Calculated volumes per atom of crystals of space group P3m1

The table lists the volumes per atom of 11 crystals of space group P3m1, calculated with SevenNet-l3i5 in SevenNet. The mean atomic mass needs no calculation of the crystal. The formula gives it.

\begin{tabular}{lrr}
\hline
crystal & volume per atom (Å³) & mean atomic mass (u) \\
\hline
Zn3CdTe4 & 31.311 & 102.37 \\
LiBS2 & 15.044 & 20.47 \\
TiNbAl2Co8 & 12.125 & 55.52 \\
Ta2WMoP4 & 15.332 & 95.70 \\
WSiC2 & 11.491 & 58.99 \\
Si5Ge6Pb & 23.608 & 65.28 \\
BeCd3O4 & 14.572 & 51.28 \\
AlInSbN & 22.475 & 69.39 \\
SiGe15 & 23.585 & 69.85 \\
ZnSe & 23.662 & 72.18 \\
YScBi2O6 & 14.196 & 64.78 \\
\hline
\end{tabular}

As a tendency, the mean atomic mass is higher where the volume per atom is larger. Compare LiBS2 and WSiC2: LiBS2 has the larger volume per atom (15.044 Å³, 11.491 Å³), but the lower mean atomic mass (20.47 u, 58.99 u). LiBS2 and Ta2WMoP4 nearly match in volume per atom (15.044 Å³, 15.332 Å³). In mean atomic mass they clearly do not (20.47 u, 95.70 u). The volume per atom ranges from 11.491 Å³ for WSiC2 to 31.311 Å³ for Zn3CdTe4.